Table of electron–phonon coupling constant, electron mean free path at 300 K and lattice parameter c for crystals of space group P4_2/mmc

All values in the table were calculated with PBEsol in the unnamed code and give the electron–phonon coupling constant, electron mean free path at 300 K and lattice parameter c of 7 crystals of space group P4_2/mmc.

| crystal | electron–phonon coupling λ | electron mean free path at 300 K (nm) | c (Å) |
|---|---|---|---|
| CuO | 0.4 | 4 | 5.09 |
| AgO | 0.8 | 2 | 5.48 |
| TaW3 | 0.5 | 5 | 5.08 |
| AlWMo2 | 0.3 | 7 | 4.97 |
| ZrH | 0.4 | 5 | 4.98 |
| W3Mo | 0.3 | 10 | 5.00 |
| ReW3 | 0.9 | 3 | 5.03 |

Among these crystals, W3Mo has the longest electron mean free path at 300 K, at 10 nm, and AgO the shortest electron mean free path at 300 K, at 2 nm. Where the electron–phonon coupling constant is larger, the electron mean free path at 300 K is mostly shorter. One exception is TaW3, whose electron–phonon coupling constant (0.5) is larger than that of CuO (0.4) while its electron mean free path at 300 K (5 nm) is longer than that of CuO (4 nm). The 4 crystals that contain tungsten have a mean electron mean free path at 300 K of 6 nm, the others one of 4 nm.